Calculated with MACE-MPA-0 in MACE, the distance to the site's neighbours and substitution energy of 8 lithium-doped crystals are summarized in the following table.

| crystal | crystal structure | defect | mean distance to neighbours (Å) | substitution energy (eV) |
|---|---|---|---|---|
| Fe | bcc | Li-doped, cell of 32 atoms | 2.507 | 1.008 |
| GaAs | wurtzite | Li-doped, cell of 36 atoms | 2.471 | 0.508 |
| BaPd2 | cubic Laves | Li-doped, cell of 24 atoms | 2.828 | 0.465 |
| ZnSiN2 | I-42d | Li-doped, cell of 32 atoms | 2.072 | -0.419 |
| ZnSe | zinc blende | Li-doped, cell of 32 atoms | 2.519 | -0.547 |
| PtTe | NiAs type | Li-doped, cell of 32 atoms | 2.897 | -1.139 |
| CuAu3 | Cu3Au type | Li-doped, cell of 32 atoms | 2.877 | -1.321 |
| TiGeO3 | – | Li-doped, sheet, cell of 30 atoms | 1.926 | -1.367 |

Of all entries, Li-doped Fe has the highest substitution energy (1.008 eV) and Li-doped TiGeO3 the lowest (-1.367 eV). The substitution energy and the distance to the site's neighbours do not appear to be related in any systematic way here. Only neutral defects are treated, and their energies correspond to atoms exchanged with the pure elements.